Each of the 15 crystals of three elements below was calculated with r2SCAN+rVV10 (shifted to the HSE06 gap) in VASP 6.6.1, and the table gives the resulting refractive index at 589 nm and extinction coefficient at 193 nm.

\begin{tabular}{lrr}
\hline
crystal & refractive index at 589 nm & extinction coefficient at 193 nm \\
\hline
LaFeO3 (P4mm) & 2.3 & 1.85 \\
GePb5O8 (P-1) & 2.5 & 1.46 \\
PdGeS3 (C2/m) & 3.0 & 1.37 \\
Lu2Ge2O5 (P-3m1) & 2.8 & 1.94 \\
BiFeO3 (P4mm) & 2.5 & 1.42 \\
GeSn3O6 (R3) & 2.1 & 0.82 \\
PdGeO3 (C2/m) & 2.2 & 1.13 \\
SnPb5O8 (P-1) & 2.3 & 1.56 \\
Sc2Ge2O5 (P-3m1) & 2.7 & 2.00 \\
Ge3SnO6 (R3) & 2.1 & 0.88 \\
In2Ge2O5 (P-3m1) & 3.0 & 1.89 \\
ScFeO3 (P4mm) & 2.1 & 0.95 \\
PdGeTe3 (C2/m) & 4.5 & 2.06 \\
SiPb5O8 (P-1) & 2.5 & 1.48 \\
GeSnO3 (R-3) & 2.1 & 0.83 \\
\hline
\end{tabular}

As a tendency, the crystals with the higher refractive indices at 589 nm are also those with the higher extinction coefficients at 193 nm, with some exceptions. One case against the tendency: PdGeS3 has a refractive index at 589 nm of 3.0 and LaFeO3 one of 2.3, but the extinction coefficient at 193 nm of PdGeS3 (1.37) is lower than that of LaFeO3 (1.85).